We look at 11 films with (11-20) faces in this table. The columns hold the mean nearest-neighbour distance and surface energy. Every value was calculated with LAMMPS 22 Jul 2025 using MEAM.

| crystal | crystal structure | film | mean nearest-neighbour distance (Å) | surface energy (J/m²) |
|---|---|---|---|---|
| Ir(11-20) | hcp | 5.5 Å | 2.70 | 2.976 |
| FeCo(11-20) | WC type | 6.2 Å | 2.42 | 2.308 |
| Fe3Co2Ni(11-20) | P-3m1 | 6.0 Å | 2.42 | 2.232 |
| NiPt(11-20) | R-3m | 6.7 Å | 2.53 | 2.085 |
| FePd(11-20) | R-3m | 9.3 Å | 2.59 | 2.023 |
| CoCu(11-20) | WC type | 8.6 Å | 2.44 | 1.694 |
| NiPd(11-20) | R-3m | 8.1 Å | 2.53 | 1.640 |
| Y(11-20) | hcp | 9.0 Å | 3.52 | 1.624 |
| Al2Co(11-20) | CdI2 type | 6.9 Å | 2.38 | 1.532 |
| NiCu3(11-20) | R-3m | 6.2 Å | 2.46 | 1.531 |
| Li(11-20) | R-3m | 7.7 Å | 3.01 | 0.409 |

Look at the surface energy and mean nearest-neighbour distance columns side by side. No clear trend appears in this set. Compare NiPd(11-20) and Y(11-20). Their surface energy is nearly the same: 1.640 J/m² and 1.624 J/m². Their mean nearest-neighbour distance is clearly not: 2.53 Å and 3.52 Å. For Y(11-20) the mean nearest-neighbour distance is 3.52 Å. No crystal in the table goes above that. For Al2Co(11-20) it is 2.38 Å, and none goes below.